For 15 crystals that contain nickel, the mean nearest-neighbour distance, maximum atomic spin moment and density shown below come from calculations with PBEsol, run in VASP 6.6.1.

```
crystal,structure,mean nearest-neighbour distance (Å),max. spin moment of an atom (μB),density (g/cm³)
CoNiPdPt,Pmmm,2.5985,1.909,13.63
GaNiO3,R-3,1.9236,0.704,6.27
CrNiAs,Pmm2,2.3545,2.462,7.94
MnNi3,I4/mmm,2.4703,2.973,8.92
Al6Co2NiCuAg2,Pmm2,2.4920,0.447,6.50
LaZnCo3Ni,P-6m2,2.5164,1.226,8.55
NiSnBi2O6,R3,2.1038,1.537,8.86
Co5Ni3SiGe3,P3m1,2.3296,0.416,8.98
CoNiPt2,P2/m,2.6071,1.881,16.17
MnFe2CoNi4,Pmmm,2.4412,3.140,8.75
Na2MnNiO4,I-4m2,1.9346,3.280,4.74
Fe9Ni2Pt,P4/mmm,2.4450,2.678,9.76
Co5Ni2Pt3,P3m1,2.4725,1.853,13.63
Ni2CuAgPd2,Amm2,2.4265,0.572,9.19
FeNiPt2,P2/m,2.6193,2.980,15.77
```

CoNiPt2 tops the list for density with 16.17 g/cm³, while Na2MnNiO4 comes last with 4.74 g/cm³. As a rule, density and mean nearest-neighbour distance rise together in this table. Co5Ni3SiGe3 and Al6Co2NiCuAg2 go against this tendency. Co5Ni3SiGe3 has the higher density (8.98 g/cm³ against 6.50 g/cm³), yet its mean nearest-neighbour distance is smaller than that of Al6Co2NiCuAg2: 2.3296 Å compared with 2.4920 Å. Split the table in two. The 5 crystals that contain platinum average 13.79 g/cm³ in density, the remainder 7.87 g/cm³.